Each of the 14 phosphorus-doped crystals in the table has been treated with r2SCAN in the unnamed plane-wave code, and the substitution energy and change in volume per atom given there are the results of these calculations.

```
crystal	crystal structure	defect	substitution energy (eV)	change in volume (%)
PbO2	Pa-3	P-doped, cell of 24 atoms	1.942	8.343
MgMoO4	C2/m	P-doped, cell of 48 atoms	7.582	4.730
Sc2O3	C2/m	P-doped, cell of 45 atoms	8.081	2.951
AlAgO2	R-3m	P-doped, cell of 52 atoms	7.113	2.941
BC2N	P222_1	P-doped, −0.8% biaxial strain in the (010) plane, cell of 32 atoms	4.230	2.175
TiNbS4	Cmmm	P-doped, cell of 24 atoms	1.360	1.399
AgBC4N4	P-43m	P-doped, cell of 40 atoms	1.515	0.687
SrCu2S2	I4/mmm	P-doped, cell of 25 atoms	1.536	0.644
NbSnS2	P6_3/mmc	P-doped, cell of 32 atoms	1.491	0.408
Cu2O	Pn-3m	P-doped, cell of 48 atoms	1.678	0.224
TiFe4Si3	P4/mmm	P-doped, cell of 32 atoms	1.156	-0.168
Si4GeSnC4	Cm	P-doped, cell of 30 atoms	1.696	-0.467
HgSe	zinc blende	P-doped, cell of 54 atoms	1.293	-0.716
ZnCu2GeSe4	I-42m	P-doped, cell of 32 atoms	0.724	-0.954
```

Broadly speaking, substitution energy and change in volume per atom move together: the crystals whose substitution energy is higher mostly show a larger change in volume per atom. The tendency is not without exceptions. Thus P-doped Si4GeSnC4 has a higher substitution energy than P-doped TiNbS4 (1.696 eV against 1.360 eV), yet its change in volume per atom is smaller: -0.467 % compared with 1.399 %.

Here the defects carry no charge, and the energies assume that atoms are exchanged with the pure elements.